# Films that contain germanium and their band gap and electron affinity

The following table gives band gap and electron affinity for 14 films that contain germanium. Each value is a calculated one. The method is HSE06@PBE, and the program is GPAW 26.7.0. A separate relaxation with PBE gave the crystal structures used here.

\begin{tabular}{lrrrr}
\hline
crystal & crystal structure & film & band gap (eV) & electron affinity (eV) \\
\hline
SiGeO4(010) & P2\_12\_12 & 9.4 Å & 5.0 & 3.8 \\
SiGe3(10-10) & P6\_3mc & 7.0 Å, H-capped & 1.7 & 3.3 \\
GeO2(001) & P4\_2/mnm & 7.3 Å & 2.0 & 6.5 \\
Mg4SiGe(11-20) & R-3m & 9.0 Å & 0.9 & 3.1 \\
GeSiC2(110) & I-42d & 6.4 Å, H-capped & 3.5 & 2.0 \\
HfGeTe4(110) & Cmc2\_1 & 3.8 Å & 2.0 & 3.4 \\
ZnGeO3(11-20) & R3c & 10.2 Å & 2.7 & 5.7 \\
Si3GeO8(001) & Immm & 9.2 Å & 4.0 & 4.9 \\
Si4Ge(100) & C2/m & 11.3 Å, H-capped & 1.8 & 3.4 \\
Ge2SnTe3(010) & Cm & 4.3 Å & 1.0 & 3.9 \\
Ge5Te4S(010) & Cm & 6.2 Å & 1.1 & 4.1 \\
MgGeN2(100) & Pna2\_1 & 5.6 Å & 2.6 & 3.2 \\
BaGeF6(11-20) & R-3m & 11.2 Å & 7.9 & 3.0 \\
ZrGeSeO3(001) & – & 11 Å, Se at the surface & 1.2 & 4.0 \\
\hline
\end{tabular}

- The electron affinity is largest for GeO2(001), at 6.5 eV. It is smallest for GeSiC2(110), at 2.0 eV.
- The band gap and the electron affinity show no clear relation in this table.
- A mean electron affinity of 5.0 eV holds for the 5 crystals that contain oxygen. The other crystals have a mean electron affinity of 3.3 eV.